### Calculated elastic constant C11, transverse speed of sound and estimated Vickers hardness for crystals of space group I-4m2

The table lists elastic constant C11, transverse speed of sound and estimated Vickers hardness for 15 crystals of space group I-4m2. I calculated every value with GFN1-xTB, running tblite.

```
crystal     C11 (GPa)  transverse speed of sound (km/s)  estimated Vickers hardness (GPa)
Si2GeSn3        96.44                              2.11                              3.25
GaIn2AsP2      106.74                              2.23                              3.60
AlIn4P5        111.02                              2.52                              4.01
AlIn2P3        113.25                              2.66                              4.20
Ga5As4P        103.25                              2.51                              4.53
AlGa4As4N      117.49                              2.47                              4.53
Al3Ga4As6P     107.69                              2.65                              4.62
Al2InP3        118.68                              3.16                              4.73
Ga3As2P        108.46                              2.63                              4.81
Si4GeSn        128.96                              3.02                              4.86
Al2GaAsP2      122.17                              3.24                              5.25
Al3AsP2        123.70                              3.52                              5.25
AlGa2P3        126.56                              3.42                              5.72
B5SbAs2P2      333.52                              4.92                             17.77
Si4GeC5        396.50                              6.09                             19.89
```

Where the transverse speed of sound is higher, the elastic constant C11 tends to be higher too. Against this, Al3Ga4As6P has a higher transverse speed of sound than AlGa4As4N (2.65 km/s against 2.47 km/s), while its elastic constant C11 is lower: 107.69 GPa against 117.49 GPa. The same goes for Al2GaAsP2 compared with Si4GeSn. Its transverse speed of sound is higher, 3.24 km/s versus 3.02 km/s, but its elastic constant C11, at 122.17 GPa, is lower than the 128.96 GPa of Si4GeSn. In terms of elastic constant C11, the range runs from 96.44 GPa for Si2GeSn3 up to 396.50 GPa for Si4GeC5.